We list 6 crystals of space group P4/mmm that contain fluorine in the table below. Each row shows the density, lattice parameter c, volume per atom and band gap of one crystal. These values were computed with PBEsol in CP2K.

| crystal | density (g/cm³) | c (Å) | volume per atom (Å³) | band gap (eV) |
|---|---|---|---|---|
| RbNaMg2F6 | 3.465 | 8.03 | 13.0 | 6.30 |
| SrMgF4 | 3.976 | 5.53 | 13.1 | 5.61 |
| KNb4O5F | 5.830 | 8.38 | 13.2 | 0.00 |
| RbMg2TlF6 | 5.449 | 8.20 | 13.8 | 4.63 |
| CsRbMg2F6 | 4.403 | 8.31 | 14.4 | 6.73 |
| K2HF | 2.047 | 5.41 | 19.9 | 3.88 |

The table shows a tendency. The lattice parameter c mostly grows with the density. SrMgF4 and RbNaMg2F6 go against this tendency. The density of SrMgF4 is higher, at 3.976 g/cm³ against 3.465 g/cm³. Yet its lattice parameter c is smaller, at 5.53 Å against 8.03 Å. 3 crystals in the table contain rubidium. Their mean lattice parameter c is 8.18 Å. The mean for the other crystals is 6.44 Å. The largest lattice parameter c belongs to KNb4O5F. The smallest lattice parameter c belongs to K2HF.